### Calculated maximum shift of a host atom, density of states near the Fermi level and outward shift of the neighbours of tungsten vacancies in crystals that contain silicon

Calculations with PBE in VASP provided the maximum shift of a host atom, density of states near the Fermi level and outward shift of the neighbours of the 10 tungsten vacancies in crystals that contain silicon listed here.

\begin{tabular}{lrrrrr}
\hline
crystal & crystal structure & defect & max. shift of a host atom (Å) & DOS within 0.4 eV of the Fermi level (states/eV per atom) & mean outward shift of neighbours (Å) \\
\hline
W2MoSi6 & C2/m & W vacancy, cell of 26 atoms & 0.08 & 0.153 & -0.1 \\
WSiGe & I4mm & W vacancy, cell of 26 atoms & 0.11 & 0.210 & 0.0 \\
NbW2Si6 & C2/m & W vacancy, cell of 26 atoms & 0.11 & 0.274 & -0.1 \\
W2MoSi4Ge2 & Cm & W vacancy (next to 5 Ge and 5 Si), cell of 26 atoms & 0.13 & 0.189 & -0.1 \\
W2SiGeO8 & Pmmm & W vacancy (site 2 of 2), cell of 35 atoms & 0.23 & 0.190 & 0.1 \\
TaW3Si8 & Pmmm & W vacancy (site 1 of 2), cell of 23 atoms & 0.06 & 0.286 & 0.0 \\
TaWSi4 & C2/m & W vacancy, cell of 35 atoms & 0.10 & 0.292 & 0.0 \\
W3Si5Ge & Cm & W vacancy (next to 10 Si), cell of 26 atoms & 0.10 & 0.168 & -0.1 \\
W3MoSi8 & Cmmm & W vacancy (site 2 of 2), cell of 35 atoms & 0.08 & 0.135 & 0.0 \\
WSi2 & I4/mmm & W vacancy, cell of 26 atoms & 0.04 & 0.174 & 0.0 \\
\hline
\end{tabular}

Of the crystals listed, the W vacancy in W2SiGeO8 has the largest maximum shift of a host atom (0.23 Å) and the W vacancy in WSi2 the smallest (0.04 Å). A plot of the density of states near the Fermi level against the maximum shift of a host atom would show no clear trend for this set. Crystals that contain germanium, 4 in this table, reach a mean maximum shift of a host atom of 0.14 Å. The remaining crystals have a mean of 0.08 Å.